Calculated surface energy and mean nearest-neighbour distance of films with (0001) faces

For 15 films with (0001) faces, the table shows the surface energy and mean nearest-neighbour distance. These were obtained from PET-MAD-S 1.6 calculations in UPET.

```
crystal	crystal structure	film	surface energy (J/m²)	mean nearest-neighbour distance (Å)
VSi2(0001)	P6_222	10.6 Å	2.3	2.4584
AlMoSi(0001)	P3_212	11.0 Å	2.3	2.5699
TaSi2(0001)	P6_222	19.8 Å	2.3	2.5584
HfC(0001)	P6_3/mmc	9.3 Å	1.8	2.2227
NbGe2(0001)	P6_222	11.4 Å	1.8	2.6479
TaGe2(0001)	P6_222	11.2 Å	1.7	2.6328
Hf3Sb(0001)	P6_3/mmc	5.1 Å	1.6	2.9920
Cu9Au2Pt(0001)	P-3m1	6.4 Å	1.4	2.5682
Mg3Au(0001)	P6_3/mmc	8.5 Å	0.9	2.7647
Au(0001)	P6_3/mmc	4.8 Å	0.8	2.9173
CuS(0001)	P6_3/mmc	21.6 Å	0.7	2.2018
InC(0001)	P6_3/mmc	5.0 Å	0.6	2.2193
CaMg2Sb2(0001)	P-3m1	22.4 Å	0.6	2.9056
Li(0001)	hcp	7.6 Å	0.5	3.0167
Si3As3N(0001)	P6_3/m	5.7 Å	0.4	2.0616
```

- In this table, the mean nearest-neighbour distance and the surface energy show no clear relation.
- The mean nearest-neighbour distance is largest for Li(0001), with 3.0167 Å. It is smallest for Si3As3N(0001), with 2.0616 Å.
- For AlMoSi(0001) and Cu9Au2Pt(0001), the mean nearest-neighbour distance is nearly the same, 2.5699 Å against 2.5682 Å. The surface energy differs clearly, 2.3 J/m² against 1.4 J/m².